## Crystals of space group Imma: volume per atom, degree of spin polarisation near the Fermi level, maximum atomic spin moment and density of states near the Fermi level

The table below covers 6 crystals of space group Imma. For each one it gives the volume per atom, degree of spin polarisation near the Fermi level, maximum atomic spin moment and density of states near the Fermi level as I computed them with PBEsol in GPAW 26.7.0.

| crystal | volume per atom (Å³) | degree of spin polarisation (%) | max. spin moment of an atom (μB) | DOS within 0.2 eV of the Fermi level (states/eV per atom) |
|---|---|---|---|---|
| LuVO3 | 10.954 | 99.4 | 1.729 | 0.54 |
| LaCoO3 | 10.979 | 67.9 | 1.111 | 0.74 |
| YVO3 | 11.088 | 99.0 | 1.716 | 0.54 |
| AlCuRu | 12.794 | 16.5 | 0.462 | 0.83 |
| CeCoRu | 15.840 | 30.6 | 0.807 | 1.52 |
| CeFeRu | 16.201 | 33.6 | 1.842 | 1.40 |

Of all the entries, CeFeRu comes out with the largest volume per atom (16.201 Å³), while the smallest volume per atom belongs to LuVO3 (10.954 Å³). As a rough trend, the entries with a larger volume per atom also have a higher density of states near the Fermi level. I'd point to YVO3 and LaCoO3 as one exception. The volume per atom is 11.088 Å³ for YVO3 and 10.979 Å³ for LaCoO3, while the density of states near the Fermi level is 0.54 states/eV per atom for YVO3 and 0.74 states/eV per atom for LaCoO3, so the density of states near the Fermi level of YVO3 is lower despite its larger volume per atom. I get a mean volume per atom of 11.007 Å³ for the 3 crystals that contain oxygen and 14.945 Å³ for all others.